Maximum zone-centre phonon frequency without LO shift, shear modulus and mean nearest-neighbour distance of crystals of space group Cm

The table lists the maximum zone-centre phonon frequency without LO shift, shear modulus and mean nearest-neighbour distance of 12 crystals of space group Cm. All values were calculated with SevenNet-0 in SevenNet 0.13.0.

| crystal | max. phonon at Γ, no LO shift (cm⁻¹) | shear modulus (GPa) | mean nearest-neighbour distance (Å) |
|---|---|---|---|
| Sn4Se3S5 | 270 | 15 | 2.64 |
| Zn5Cd3Se3S5 | 284 | 20 | 2.43 |
| Ga2In2SbP3 | 316 | 20 | 2.50 |
| In4AsP3 | 319 | 26 | 2.58 |
| Al3SbAsP | 377 | 28 | 2.45 |
| Zn3CdO4 | 509 | 32 | 2.03 |
| AlB5Sb6 | 525 | 32 | 2.31 |
| Be3HgS4 | 534 | 31 | 2.17 |
| Y3Sc2InN6 | 570 | 83 | 2.33 |
| Hf2Ti3MoN6 | 578 | 87 | 2.12 |
| ZrSiC2 | 752 | 52 | 1.99 |
| ZrHfGe2O8 | 887 | 40 | 1.86 |

The shear modulus is highest for Hf2Ti3MoN6 (87 GPa). It is lowest for Sn4Se3S5 (15 GPa). A higher maximum zone-centre phonon frequency without LO shift usually means a higher shear modulus in this table. The link is a tendency, not an exact one. Compare ZrHfGe2O8 with Y3Sc2InN6. The maximum zone-centre phonon frequency without LO shift of ZrHfGe2O8 is higher, 887 cm⁻¹ against 570 cm⁻¹. But the shear modulus of ZrHfGe2O8 is lower, 40 GPa against 83 GPa. Consider the 3 crystals that contain sulfur. Their shear modulus averages 22 GPa. For all other crystals, the average is 44 GPa.